Electron affinity, mean nearest-neighbour distance and ionisation energy of sheets that contain sulfur

None of the values below were measured. The electron affinity, mean nearest-neighbour distance and ionisation energy of these 19 sheets that contain sulfur were calculated with LDA in SIESTA.

| crystal | form | electron affinity (eV) | mean nearest-neighbour distance (Å) | ionisation energy (eV) |
|---|---|---|---|---|
| As2S3 | single layer | 4.530 | 2.4023 | 5.54 |
| InS | 4 layers | 4.828 | 2.5169 | 5.84 |
| SiS2 | single layer | 5.090 | 2.3020 | 6.35 |
| MnReS4 | single layer | 4.849 | 2.2647 | 5.88 |
| ScInS3 | single layer | 6.077 | 2.4813 | 6.56 |
| PtS2 | 2 layers | 5.072 | 2.3774 | 5.69 |
| In2S3 | single layer | 5.996 | 2.5644 | 6.90 |
| Sn3Se5S | single layer | 5.477 | 2.6588 | 6.28 |
| Sn2SeS3 | single layer | 5.459 | 2.5993 | 6.56 |
| CrSBr | 2 layers | 5.431 | 2.3828 | 5.56 |
| SnSeS | single layer | 5.512 | 2.6277 | 6.29 |
| NbReMo2S8 | single layer | 4.447 | 2.3832 | 6.13 |
| Bi2S3 | single layer | 5.490 | 2.7743 | 6.52 |
| Hf2SnS6 | single layer | 5.731 | 2.4960 | 6.61 |
| MoS2 | parallel, S over S | 4.394 | 2.3891 | 5.98 |
| In2SeS | single layer | 3.755 | 2.5756 | 5.66 |
| PtSnS4 | 2 layers | 5.040 | 2.4172 | 6.00 |
| PtSn2S6 | single layer | 5.105 | 2.4606 | 6.46 |
| WMoSe2S2 | single layer | 4.009 | 2.4321 | 5.75 |

As a rule, electron affinity and ionisation energy rise together in this table. CrSBr and NbReMo2S8 go against this tendency. CrSBr has the larger electron affinity (5.431 eV against 4.447 eV), yet its ionisation energy is lower than that of NbReMo2S8: 5.56 eV compared with 6.13 eV. The comparison of PtS2 with MoS2 runs against the trend as well. Although PtS2 has the larger electron affinity (5.072 eV versus 4.394 eV), the ionisation energy of PtS2, at 5.69 eV, is lower than the 5.98 eV found for MoS2. Looking at ionisation energy alone, In2S3 leads with 6.90 eV, and As2S3 trails with 5.54 eV.